Results for single layers: in-plane Young's modulus, mean nearest-neighbour distance and minimum direct gap

Below are 11 single layers with their in-plane Young's modulus, mean nearest-neighbour distance and minimum direct gap. All values were calculated with r2SCAN+rVV10 in the unnamed code.

\begin{tabular}{lrrr}
\hline
crystal & in-plane Young's modulus (N/m) & mean nearest-neighbour distance (Å) & minimum direct gap (eV) \\
\hline
GeBi2Te3Se & 76.47 & 2.9599 & 1.1 \\
GeSb2Te3Se & 86.83 & 2.9070 & 0.9 \\
GeBi2Te2Se2 & 78.36 & 2.9023 & 0.8 \\
GeSb2Te2Se2 & 87.75 & 2.8504 & 0.7 \\
Pb2SeS & 39.58 & 2.7229 & 1.8 \\
WTe2 & 95.27 & 2.7213 & 1.2 \\
MoSe2 & 113.94 & 2.5265 & 1.6 \\
Hf4BrN4Cl3 & 156.55 & 2.2889 & 2.6 \\
Ti4BrN4Cl3 & 162.95 & 2.1569 & 0.9 \\
TiGeO3 & 126.09 & 1.9128 & 2.3 \\
MgTiO3 & 112.89 & 1.9082 & 4.0 \\
\hline
\end{tabular}

On the whole, crystals with a higher in-plane Young's modulus have a smaller mean nearest-neighbour distance, though not without exceptions. The trend breaks down for GeSb2Te3Se and Pb2SeS. Although GeSb2Te3Se has the higher in-plane Young's modulus of the two (86.83 N/m and 39.58 N/m), its mean nearest-neighbour distance is larger than that of Pb2SeS (2.9070 Å and 2.7229 Å). Of all the crystals here, Ti4BrN4Cl3 has the highest in-plane Young's modulus (162.95 N/m) and Pb2SeS the lowest (39.58 N/m).